**Computed work function and maximum atomic spin moment across films that contain cobalt**

Using VASP with LDA, we obtained the work function and maximum atomic spin moment of 11 films that contain cobalt, listed below. The crystal structures were relaxed beforehand with PBE.

```
crystal         crystal structure                     film  work function (eV)  max. spin moment of an atom (μB)
MnCo2Ni(110)                 Pmm2                    8.2 Å                 5.1                              3.45
Fe3Co(010)                   Cmmm                    6.0 Å                 5.2                              2.66
CoRh(11-20)               WC type                    8.0 Å                 4.8                              1.94
FeCoNi2B2(110)               Fmm2                    7.3 Å                 5.0                              2.51
Fe2CoPt(010)                 Immm                    6.4 Å                 5.4                              2.84
AlCo(100)                       –   8 Å, Al at the surface                 4.6                              0.86
MnCoS2(11-20)                R-3m                    5.3 Å                 4.9                              3.61
Al2GaCo3(100)                   –   8 Å, Ga at the surface                 4.8                              1.08
CaCo2As2(101)              I4/mmm                    7.5 Å                 4.7                              0.00
FeCo(110)               CsCl type                   12.1 Å                 5.1                              2.79
Ti2Al3Co(010)                   –  12 Å, Co at the surface                 4.1                              0.00
```

The maximum atomic spin moment and the work function broadly rise together: where the maximum atomic spin moment is larger, the work function is mostly larger. Compare MnCoS2(11-20) and Fe3Co(010): the maximum atomic spin moment is larger for MnCoS2(11-20) (3.61 μB against 2.66 μB), while the work function of MnCoS2(11-20) is smaller (4.9 eV against 5.2 eV). In this set, the work function spans 4.1 eV (Ti2Al3Co(010)) to 5.4 eV (Fe2CoPt(010)). On average, the work function is 4.5 eV for the 3 crystals that contain aluminium and 5.0 eV for the others.